The table lists the elastic constant C33, longitudinal speed of sound, elastic constant C44 and Debye temperature of 13 crystals that contain barium. All values were calculated with r2SCAN in VASP.

| crystal | C33 (GPa) | longitudinal speed of sound (km/s) | C44 (GPa) | elastic Debye temperature (K) |
|---|---|---|---|---|
| Ba3P (P6_3/mcm) | 35.1 | 2.275 | 2 | 104.17 |
| BaAlPb (P-6m2) | 52.7 | 3.329 | 26 | 204.33 |
| BaAgAs (P6_3/mmc) | 68.7 | 3.833 | 29 | 246.06 |
| BaAlGa (P-6m2) | 71.8 | 4.252 | 26 | 271.82 |
| BaSnO3 (R-3) | 127.5 | 5.035 | 37 | 334.28 |
| Ba2TiPbO6 (P4mm) | 164.2 | 5.662 | 80 | 446.54 |
| Ba2ZrPbO6 (P4/mmm) | 291.2 | 6.056 | 76 | 462.77 |
| Ba2InSbO6 (P4/mmm) | 224.8 | 6.027 | 77 | 474.29 |
| BaZr2PbO6 (P4/mmm) | 324.1 | 6.389 | 76 | 485.40 |
| Ba2TiSnO6 (P4mm) | 207.1 | 6.530 | 107 | 536.01 |
| Ba2ZrTiO6 (P4mm) | 219.9 | 6.791 | 98 | 547.54 |
| Ba2TaAlO6 (P4/mmm) | 240.9 | 6.658 | 133 | 557.87 |
| BaSrZr2O6 (P4/mmm) | 331.4 | 7.187 | 83 | 560.33 |

BaSrZr2O6 has the highest longitudinal speed of sound in the table, at 7.187 km/s. Ba3P has the lowest longitudinal speed of sound, at 2.275 km/s. There is a trend in the table. Crystals with a higher Debye temperature tend to have a higher longitudinal speed of sound. Ba2InSbO6 and Ba2ZrPbO6 go against this trend. The Debye temperature of Ba2InSbO6 is higher (474.29 K against 462.77 K). But its longitudinal speed of sound is lower (6.027 km/s against 6.056 km/s). We split the table into two groups. The 9 crystals that contain oxygen have a mean longitudinal speed of sound of 6.259 km/s. The others average 3.422 km/s.